Calculations with PBEsol, performed in SIESTA, yield the band gap, density and maximum zone-centre phonon frequency without LO shift of the 16 crystals that contain magnesium listed below. It should be kept in mind that these calculations say nothing about whether all of the crystals can be made. Several of them exist only on paper.

| crystal | structure | band gap (eV) | density (g/cm³) | max. phonon at Γ, no LO shift (cm⁻¹) |
|---|---|---|---|---|
| MgCu | CsCl type | 0.00 | 4.83 | 249.84 |
| MgSnN2 | P3m1 | 0.00 | 4.93 | 646.40 |
| MgCdGe | half-Heusler | 0.00 | 5.30 | 218.37 |
| MgInPd2 | Heusler | 0.00 | 8.83 | 260.49 |
| MgCdTe2 | P4/mmm | 0.00 | 6.06 | 168.80 |
| Mg2Sn | antifluorite | 0.00 | 3.61 | 238.41 |
| MgCuSb | half-Heusler | 0.00 | 5.82 | 226.12 |
| Mg3Pd | Cu3Au type | 0.00 | 4.11 | 338.64 |
| MgSiAs2 | R-3m | 0.00 | 4.43 | 262.57 |
| MgZn2HgO4 | P3m1 | 0.00 | 6.75 | 607.65 |
| La2MgHfO6 | R-3 | 4.32 | 7.40 | 718.91 |
| Li2MgTa2O7 | I4/mmm | 2.05 | 6.15 | 862.86 |
| MgCd3SeS3 | R3m | 1.51 | 4.49 | 339.31 |
| Mg2TaAlO6 | Fm-3m | 1.65 | 5.37 | 962.72 |
| MgCuSn | half-Heusler | 0.00 | 5.81 | 239.27 |
| MgZnO2 | P-6m2 | 1.25 | 4.49 | 517.31 |

Of all crystals listed, MgInPd2 has the highest density (8.83 g/cm³) and Mg2Sn the lowest (3.61 g/cm³). A relation between the band gap and the density is not apparent from these data.